Density, formation energy and volume per atom of crystals of space group P6_3/mmc

Below, the density, formation energy and volume per atom of 10 crystals of space group P6_3/mmc are shown. These values were obtained from PET-MAD-S 1.6 calculations in UPET 0.3.1.

| crystal | density (g/cm³) | formation energy (eV/atom) | volume per atom (Å³) |
|---|---|---|---|
| Ti2GaC | 5.400 | -0.89 | 13.6 |
| Pd2Si | 9.478 | -0.53 | 14.1 |
| Nb2InC | 8.165 | -0.54 | 15.9 |
| Pt2Si3 | 9.882 | -0.53 | 15.9 |
| ScRe2 | 13.553 | -0.40 | 17.0 |
| Zr2SnC | 7.159 | -0.92 | 18.2 |
| NaAu2 | 11.317 | -0.35 | 20.4 |
| LaCuSi | 5.942 | -0.69 | 21.5 |
| Sc2Pb | 7.014 | -0.48 | 23.4 |
| CsHgBr3 | 5.274 | -1.30 | 36.1 |

The formation energy ranges from -1.30 eV/atom for CsHgBr3 to -0.35 eV/atom for NaAu2. Crystals with a higher formation energy mostly have a higher density as well. This is a tendency, not a strict rule. LaCuSi is an exception. Its formation energy is higher than that of Zr2SnC (-0.69 eV/atom against -0.92 eV/atom). Yet its density, 5.942 g/cm³, is lower than that of Zr2SnC, 7.159 g/cm³.